Calculated density, formation energy, volume per atom and bulk modulus of crystals of space group Amm2

For 11 crystals of space group Amm2 we calculated the density, formation energy, volume per atom and bulk modulus with PET-OMAD-S, using UPET 0.3.1. The results are collected in the table below.

```
crystal     density (g/cm³)  formation energy (eV/atom)  volume per atom (Å³)  bulk modulus (GPa)
Cu3Au3Bi2              13.7                      0.0716                18.192              103.51
Cu3AgPt2               14.1                     -0.0363                13.517              174.04
GaIn3Sb3As              5.6                     -0.0767                31.540               43.67
Y3Mg3Ag2Hg              6.1                     -0.1929                22.821               54.38
TaCuSe3                 8.1                     -0.2701                19.781               72.68
K4Ag2AsP                3.5                     -0.3544                28.083               21.94
Nb6BC3                  8.4                     -0.3923                11.882              253.15
NbWSi3Ge                8.4                     -0.4156                14.245              181.21
TaW2CN2                15.7                     -0.5225                10.387              349.88
Mg4Te2SeS               3.4                     -1.0376                28.491               40.64
YSc3In2N6               6.1                     -1.2400                12.209              179.86
```

In general, the density tends to be higher where the bulk modulus is higher. The comparison of Nb6BC3 with Cu3AgPt2 runs counter to this trend. Although Nb6BC3 has the higher bulk modulus of the two (253.15 GPa against 174.04 GPa), its density is lower (8.4 g/cm³ against 14.1 g/cm³).

At 15.7 g/cm³, the density of TaW2CN2 is the highest in the set. The lowest value, 3.4 g/cm³, belongs to Mg4Te2SeS. The mean density is 12.0 g/cm³ for the 3 crystals that contain copper and 7.1 g/cm³ for those that do not.